For 10 crystals that contain phosphorus, the lattice thermal conductivity at 300 K and formation energy were calculated with r2SCAN, using the unnamed plane-wave code. The results are given in the following table. The mean atomic mass required no calculation of the crystal and was obtained from the formula alone.

| crystal | structure | lattice thermal conductivity at 300 K (W/(m K)) | formation energy (eV/atom) | mean atomic mass (u) |
|---|---|---|---|---|
| Al7As6P | R3m | 62.40 | −0.6459 | 47.8 |
| AlGa4P5 | R3m | 58.04 | −0.5691 | 46.1 |
| Al2In2AsP3 | Amm2 | 28.30 | −0.5302 | 56.4 |
| AlGa2In2P5 | R3m | 32.72 | −0.4731 | 55.1 |
| Ga3In2As2P3 | R3m | 19.74 | −0.4059 | 68.2 |
| GaIn2As2P | I-4m2 | 24.43 | −0.3910 | 80.0 |
| Ga6SbAs3P2 | P3m1 | 23.66 | −0.3899 | 68.9 |
| Al5Sb3P2 | R3m | 26.72 | −0.3733 | 56.2 |
| In6SbP5 | P3m1 | 17.06 | −0.3127 | 80.5 |
| AlIn5As2P4 | P3m1 | 13.93 | −0.2397 | 72.9 |

Among these crystals, AlIn5As2P4 had the lowest lattice thermal conductivity at 300 K (13.93 W/(m K)) and Al7As6P the highest (62.40 W/(m K)). In most cases, a higher lattice thermal conductivity at 300 K was accompanied by a lower formation energy.

An exception to this tendency was Al5Sb3P2: its lattice thermal conductivity at 300 K was higher than that of Ga3In2As2P3 (26.72 W/(m K) against 19.74 W/(m K)), yet its formation energy was higher (−0.3733 eV/atom against −0.4059 eV/atom). Among the crystals in the table, 6 contain indium. Their mean lattice thermal conductivity at 300 K was 22.70 W/(m K), while that of the others was 42.70 W/(m K).